## Computed volume per atom and density across crystals of space group P-6m2

For 11 crystals of space group P-6m2, volume per atom and density were calculated with UPET at the PET-MAD-S 1.6 level, and the results are collected below. As for the mean atomic mass, it is given by the formula rather than computed.

```
crystal      volume per atom (Å³)  mean atomic mass (u)  density (g/cm³)
CaYMg4                      27.39                 37.70            2.286
Ba2Li2CS                    21.83                 55.44            4.216
Na6BiSb                     29.88                 58.59            3.256
HfNi6Si3Ge3                 12.57                 64.06            8.460
NbVRuC                      12.57                 64.23            8.483
KSnPBr2                     31.77                 69.72            3.644
LiY6Al                      27.80                 70.92            4.236
W3Mo5N8                     10.04                 71.46           11.815
TaNbCo6                     11.69                 78.43           11.141
HfNbP2                      17.13                 83.34            8.078
InBiS2                      28.82                 96.98            5.588
```

In general, the density is lower where the volume per atom is larger, with some exceptions. The trend does not hold for KSnPBr2 and CaYMg4. Although KSnPBr2 has the larger volume per atom (31.77 Å³ against 27.39 Å³), its density is higher: 3.644 g/cm³ against 2.286 g/cm³. For KSnPBr2 the volume per atom is larger than for CaYMg4, yet the density is higher. The reason is the heavier atoms of KSnPBr2, 69.72 u on average against 37.70 u, as density equals mean atomic mass over volume per atom. For the rest of the table the mean volume per atom is 23.76 Å³, whereas the 3 crystals that contain niobium average 13.80 Å³. Among these crystals, KSnPBr2 has the largest volume per atom (31.77 Å³) and W3Mo5N8 the smallest (10.04 Å³).